For 11 tellurium-doped crystals, we calculated the gap between filled and empty levels, change in volume per atom and distance to the site's neighbours with rVV10, using the unnamed code. The results are collected in the table.

```
crystal	crystal structure	defect	gap between filled and empty levels (eV)	change in volume (%)	mean distance to neighbours (Å)
GeSe	Pnma	Te-doped, cell of 32 atoms	0.344	2.0	2.88
InSe	P6_3/mmc	Te-doped, cell of 32 atoms	0.000	1.3	2.85
InSbS	C2/m	Te-doped, cell of 36 atoms	0.680	1.7	2.92
WS2	P6_3/mmc	Te-doped, cell of 24 atoms	0.022	3.9	2.60
BiI	C2/m	Te-doped, cell of 24 atoms	0.000	-1.3	3.02
GaS	P6_3/mmc	Te-doped, cell of 32 atoms	0.975	3.1	2.63
TlI	Cmcm	Te-doped, cell of 24 atoms	0.000	-1.0	3.44
Ga8Se5S3	P3m1	Te-doped, cell of 48 atoms	0.442	1.8	2.68
Bi2Se3	R-3m	Te-doped, cell of 35 atoms	0.162	0.9	3.23
GeS2	P4_2/nmc	Te-doped, cell of 24 atoms	0.029	3.6	2.60
CuSiO3	Pmma	Te-doped, cell of 40 atoms	0.000	5.8	2.06
```

If you compare the distance to the site's neighbours and the change in volume per atom column, you will see that a larger distance to the site's neighbours mostly goes with a smaller change in volume per atom. Te-doped GeSe and Te-doped InSe go against this tendency. The distance to the site's neighbours is 2.88 Å for Te-doped GeSe and 2.85 Å for Te-doped InSe, so it is larger for Te-doped GeSe, but the change in volume per atom of Te-doped GeSe is larger: 2.0 % compared with 1.3 %. The largest distance to the site's neighbours in the table belongs to Te-doped TlI and the smallest distance to the site's neighbours to Te-doped CuSiO3.